For 11 crystals that contain lead, the mean nearest-neighbour distance and density of states near the Fermi level given in the table were obtained from PBEsol calculations performed with SIESTA.

```
crystal            mean nearest-neighbour distance (Å)  DOS within 0.2 eV of the Fermi level (states/eV per atom)
Ge2SnPb (R3m)                                     2.70                                                       0.10
Ge5SnPb4 (I-4m2)                                  2.73                                                       0.17
SrCdPb2S6 (I-42m)                                 2.58                                                       0.21
GaCu6Pb (Pmm2)                                    2.54                                                       0.29
AuPbO2 (P6_3/mmc)                                 2.09                                                       0.36
RhPb (P6/mmm)                                     2.80                                                       0.37
NaLi2Pb (Heusler)                                 3.02                                                       0.42
MgPb (C2/m)                                       3.16                                                       0.43
Pb5P (R32)                                        3.37                                                       0.52
InPb3 (Fm-3m)                                     3.38                                                       0.60
Sc4CdPb (P-6m2)                                   2.95                                                       1.37
```

- Of all entries, InPb3 shows the largest mean nearest-neighbour distance, 3.38 Å, and AuPbO2 the smallest, 2.09 Å.
- In general, a larger mean nearest-neighbour distance goes along with a higher density of states near the Fermi level in this set.
- This trend does not hold for every pair, however. Of Ge2SnPb and AuPbO2, Ge2SnPb has the larger mean nearest-neighbour distance (2.70 Å against 2.09 Å), yet its density of states near the Fermi level (0.10 states/eV per atom) is lower than that of AuPbO2 (0.36 states/eV per atom).